These are calculated values, not measured ones: mean nearest-neighbour distance and formation energy for 6 crystals of four elements, computed with rVV10 using the unnamed code. The mean atomic mass is not a calculated result. It follows directly from the chemical formula.

<table>
<tr><th>crystal</th><th>mean atomic mass (u)</th><th>mean nearest-neighbour distance (Å)</th><th>formation energy (eV/atom)</th></tr>
<tr><td>MnFePBr (Pmm2)</td><td>55.42</td><td>2.34</td><td>-0.113</td></tr>
<tr><td>Ga3BiTe2Se4 (Cm)</td><td>98.92</td><td>2.57</td><td>-0.342</td></tr>
<tr><td>WSnSe2S2 (P-3m1)</td><td>87.44</td><td>2.60</td><td>-0.310</td></tr>
<tr><td>GaInGe2Te6 (P312)</td><td>109.54</td><td>2.68</td><td>-0.125</td></tr>
<tr><td>InGeSbTe4 (R3m)</td><td>117.09</td><td>3.00</td><td>-0.037</td></tr>
<tr><td>Pt2MoSnS8 (Cm)</td><td>71.78</td><td>2.44</td><td>-0.465</td></tr>
</table>

There is a tendency for the mean nearest-neighbour distance to be larger where the mean atomic mass is higher. Ga3BiTe2Se4 has a higher mean atomic mass than WSnSe2S2 (98.92 u vs. 87.44 u), yet the mean nearest-neighbour distance of Ga3BiTe2Se4 is smaller: 2.57 Å vs. 2.60 Å. The mean nearest-neighbour distance ranges from 2.34 Å for MnFePBr up to 3.00 Å for InGeSbTe4.